## Comparing density and volume per atom across crystals that contain zirconium

We calculated density and volume per atom for 9 crystals that contain zirconium. The method was PET-OMat-S and the program was UPET. The results are collected in the table below.

```
crystal    structure  density (g/cm³)  volume per atom (Å³)
ZrSe2       P4_2/nmc              5.6                24.564
Zr3Nb3C4        P3m1              6.8                14.756
Zr4As5P3          Pm              6.3                18.378
BaLu2Zr        P-6m2              7.5                32.112
ZrNb2N3         Immm              7.7                11.431
Zr2HfGeO8      P-4m2              6.9                11.286
LuZrSb        I4/mmm              8.8                24.427
Zr2HfAl      Heusler              7.7                20.968
Zr2CN         P4/nmm              6.9                12.613
```

Of all the crystals here, LuZrSb has the highest density, with 8.8 g/cm³. The lowest density is found for ZrSe2, with 5.6 g/cm³. Put the volume per atom column next to the density column and no pattern appears. In this set there is no clear link between them. The density follows from two numbers: the mean atomic mass and the volume per atom. Their ratio, taken in u per Å³ and multiplied by 1.6605, gives the density in g/cm³. Although ZrSe2 and LuZrSb agree closely in volume per atom (24.564 Å³ against 24.427 Å³), they differ clearly in density. The values are 5.6 g/cm³ and 8.8 g/cm³.